Results for point defects in crystals that contain gallium: maximum gap near the Fermi level, distance to the site's neighbours and change in volume per atom

The table lists 13 point defects in crystals that contain gallium with their maximum gap near the Fermi level, distance to the site's neighbours and change in volume per atom. We calculated these values with PBEsol, using the unnamed plane-wave code.

```json
[
  {"crystal": "ScGa5N6", "crystal structure": "R3", "defect": "P-doped, cell of 24 atoms", "max. gap near the Fermi level (eV)": 1.6, "mean distance to neighbours (Å)": 2.254, "change in volume (%)": 5.4},
  {"crystal": "LaGaO3", "crystal structure": "R-3c", "defect": "Hg-doped, cell of 30 atoms", "max. gap near the Fermi level (eV)": 2.5, "mean distance to neighbours (Å)": 2.190, "change in volume (%)": 4.7},
  {"crystal": "TaGaO4", "crystal structure": "P2/c", "defect": "6.25% S", "max. gap near the Fermi level (eV)": 2.2, "mean distance to neighbours (Å)": 2.306, "change in volume (%)": 4.5},
  {"crystal": "GaInO3", "crystal structure": "P6_3/mmc", "defect": "S-doped, cell of 30 atoms", "max. gap near the Fermi level (eV)": 1.2, "mean distance to neighbours (Å)": 2.385, "change in volume (%)": 4.0},
  {"crystal": "Al2GaN3", "crystal structure": "P3m1", "defect": "16.7% C", "max. gap near the Fermi level (eV)": 1.5, "mean distance to neighbours (Å)": 2.007, "change in volume (%)": 2.8},
  {"crystal": "Al2GaB2N5", "crystal structure": "R3m", "defect": "12.5% Si", "max. gap near the Fermi level (eV)": 1.7, "mean distance to neighbours (Å)": 1.755, "change in volume (%)": 2.0},
  {"crystal": "GaN", "crystal structure": "wurtzite", "defect": "Re-doped, cell of 36 atoms", "max. gap near the Fermi level (eV)": 2.0, "mean distance to neighbours (Å)": 2.006, "change in volume (%)": 1.1},
  {"crystal": "Al7GaAs8", "crystal structure": "P-4m2", "defect": "Mg-doped, cell of 32 atoms", "max. gap near the Fermi level (eV)": 1.3, "mean distance to neighbours (Å)": 2.560, "change in volume (%)": 0.9},
  {"crystal": "AlGa6InN8", "crystal structure": "Pm", "defect": "6.25% C", "max. gap near the Fermi level (eV)": 1.4, "mean distance to neighbours (Å)": 1.958, "change in volume (%)": 0.9},
  {"crystal": "ZnGa2SiAs4", "crystal structure": "I-42m", "defect": "Cd-doped, cell of 40 atoms", "max. gap near the Fermi level (eV)": 0.7, "mean distance to neighbours (Å)": 2.568, "change in volume (%)": 0.9},
  {"crystal": "Ga2AsP", "crystal structure": "Pm", "defect": "Ge-doped, cell of 24 atoms", "max. gap near the Fermi level (eV)": 0.6, "mean distance to neighbours (Å)": 2.421, "change in volume (%)": 0.1},
  {"crystal": "Al5Ga2Sb2As5", "crystal structure": "R3m", "defect": "Zn-doped, cell of 42 atoms", "max. gap near the Fermi level (eV)": 0.4, "mean distance to neighbours (Å)": 2.496, "change in volume (%)": -0.4},
  {"crystal": "GaInS2", "crystal structure": "Pmn2_1", "defect": "P-doped, cell of 32 atoms", "max. gap near the Fermi level (eV)": 1.0, "mean distance to neighbours (Å)": 2.428, "change in volume (%)": -1.8}
]
```

Crystals with a larger maximum gap near the Fermi level tend to have a larger change in volume per atom. The trend is not strict. Compare Re-doped GaN with S-doped GaInO3. The maximum gap near the Fermi level is larger for Re-doped GaN (2.0 eV against 1.2 eV). The change in volume per atom is smaller for Re-doped GaN (1.1 % against 4.0 %). TaGaO4 with 6.25% S and P-doped ScGa5N6 form one more exception. The larger maximum gap near the Fermi level belongs to TaGaO4 with 6.25% S (2.2 eV, compared with 1.6 eV for P-doped ScGa5N6). The change in volume per atom of TaGaO4 with 6.25% S, at 4.5 %, is smaller than the 5.4 % found for P-doped ScGa5N6. At 2.5 eV, Hg-doped LaGaO3 shows the largest maximum gap near the Fermi level of the set. Zn-doped Al5Ga2Sb2As5 shows the smallest, with 0.4 eV.